### Computed volume per atom and density of states near the Fermi level for a set of crystals of space group Pmc2_1

This memo collects calculated volume per atom and density of states near the Fermi level for 8 crystals of space group Pmc2_1. The calculations were run with r2SCAN+rVV10 in the unnamed plane-wave code. The mean atomic mass in the table is not a result of the calculations. It follows directly from the formula.

| crystal | mean atomic mass (u) | volume per atom (Å³) | DOS within 0.2 eV of the Fermi level (states/eV per atom) |
|---|---|---|---|
| NiPdGe2 | 77.59 | 14.5 | 0.3 |
| NiIrGe2 | 99.04 | 14.3 | 0.3 |
| CoNiGe2 | 65.72 | 12.9 | 0.3 |
| NiPtGe2 | 99.76 | 14.7 | 0.3 |
| PdPtSi2 | 89.42 | 14.8 | 0.3 |
| NiPtSi2 | 77.49 | 13.4 | 0.2 |
| CoPtSi2 | 77.55 | 13.1 | 0.2 |
| PtIrSi2 | 110.87 | 14.5 | 0.1 |

At the upper end of the volume per atom values is PdPtSi2, with 14.8 Å³. At the lower end is CoNiGe2, with 12.9 Å³. The volume per atom and the mean atomic mass mostly move in the same direction. A crystal with a larger volume per atom usually also has a higher mean atomic mass. Comparing PdPtSi2 with PtIrSi2 shows an exception. The volume per atom of PdPtSi2 is larger (14.8 Å³ against 14.5 Å³), while its mean atomic mass is lower (89.42 u against 110.87 u).